## Crystals of space group P-4m2 that contain antimony, elastic constant C12, lattice parameter a and estimated Vickers hardness

The table lists elastic constant C12, lattice parameter a and estimated Vickers hardness for 6 crystals of space group P-4m2 that contain antimony, all computed with r2SCAN in the unnamed code.

| crystal | C12 (GPa) | a (Å) | estimated Vickers hardness (GPa) |
|---|---|---|---|
| GaInSb2 | 19.3 | 4.4801 | 4 |
| Al2GaInSb4 | 20.5 | 4.4226 | 5 |
| In2SbP | 23.8 | 4.3999 | 4 |
| AlGa3Sb4 | 19.0 | 4.3496 | 5 |
| Al2SbAs | 24.2 | 4.1906 | 6 |
| Ga2SbAs | 20.2 | 4.1751 | 6 |

At 4.4801 Å, the lattice parameter a of GaInSb2 is the largest here. The lattice parameter a of Ga2SbAs, 4.1751 Å, is the smallest. The estimated Vickers hardness and the lattice parameter a tend to move in opposite directions: higher estimated Vickers hardness, smaller lattice parameter a. Al2GaInSb4 breaks the pattern relative to In2SbP, with a higher estimated Vickers hardness (5 GPa vs 4 GPa) but a larger lattice parameter a (4.4226 Å vs 4.3999 Å). Averaged over the 3 crystals that contain indium, the lattice parameter a is 4.4342 Å, against 4.2384 Å for the rest.